### Data on crystals of three elements: volume per atom, formation energy, density and maximum zone-centre phonon frequency without LO shift

For each of 8 crystals of three elements, the table gives the volume per atom, formation energy, density and maximum zone-centre phonon frequency without LO shift as calculated with PET-OMat-S+D3(BJ) in UPET.

| crystal | structure | volume per atom (Å³) | formation energy (eV/atom) | density (g/cm³) | max. phonon at Γ, no LO shift (cm⁻¹) |
|---|---|---|---|---|---|
| HgPbS2 | P3m1 | 28.852 | -0.200 | 6.79 | 258.39 |
| Sb4Te5Se | R-3m | 30.589 | -0.162 | 6.54 | 180.14 |
| As3PTe6 | Pm | 26.573 | 0.013 | 6.38 | 258.71 |
| Sc4InN5 | I4/m | 11.518 | -1.663 | 5.26 | 554.09 |
| GaIn2P3 | Cmc2_1 | 23.604 | -0.254 | 4.60 | 362.26 |
| TiSiC2 | P3m1 | 11.568 | -0.153 | 3.59 | 844.57 |
| Li3GaN2 | I4_1/amd | 10.945 | -0.473 | 3.00 | 964.20 |
| Al4AsP3 | Amm2 | 20.849 | -0.531 | 2.75 | 434.42 |

Of the crystals listed, HgPbS2 has the highest density (6.79 g/cm³) and Al4AsP3 the lowest density (2.75 g/cm³). There is a general tendency for a higher maximum zone-centre phonon frequency without LO shift to be accompanied by a lower density. Compare TiSiC2 with Al4AsP3: the maximum zone-centre phonon frequency without LO shift is 844.57 cm⁻¹ for TiSiC2 and 434.42 cm⁻¹ for Al4AsP3, so higher for TiSiC2, whereas the density of TiSiC2, 3.59 g/cm³, is higher than that of Al4AsP3, 2.75 g/cm³.